Here are 13 crystals that contain niobium with their density of states near the Fermi level and formation energy. The values come from PBEsol calculations run in VASP.

```
crystal,DOS within 0.2 eV of the Fermi level (states/eV per atom),formation energy (eV/atom)
TaNbAsP (Imm2),0.15,-0.868
Ta2NbWP4 (P3m1),0.30,-0.908
TiNbAl3IrRu4 (Amm2),0.39,-0.692
Nb4N3 (I4/mmm),0.40,-1.213
Nb3Mo4 (C2/m),0.55,-0.092
HfNbW2Mo2 (Imm2),0.56,-0.044
Nb3Sb (Pm-3n),0.58,-0.342
ZrNbNi4Si4 (Cmmm),0.60,-0.772
NbNi6Mo (P-6m2),0.70,-0.193
NbRe2 (I4/mmm),0.76,-0.021
Ta5Nb (Pmm2),0.99,0.229
Ti3Nb3Ga2 (Pmm2),1.32,-0.283
Nb5V2 (C2/m),1.53,0.055
```

The density of states near the Fermi level ranges from 0.15 states/eV per atom for TaNbAsP up to 1.53 states/eV per atom for Nb5V2. Crystals with a higher density of states near the Fermi level mostly have a higher formation energy as well, though not in every case. A case that breaks the pattern is ZrNbNi4Si4. Its density of states near the Fermi level is higher than that of Nb3Mo4 (0.60 states/eV per atom vs. 0.55 states/eV per atom), and still its formation energy is lower, -0.772 eV/atom against -0.092 eV/atom for Nb3Mo4.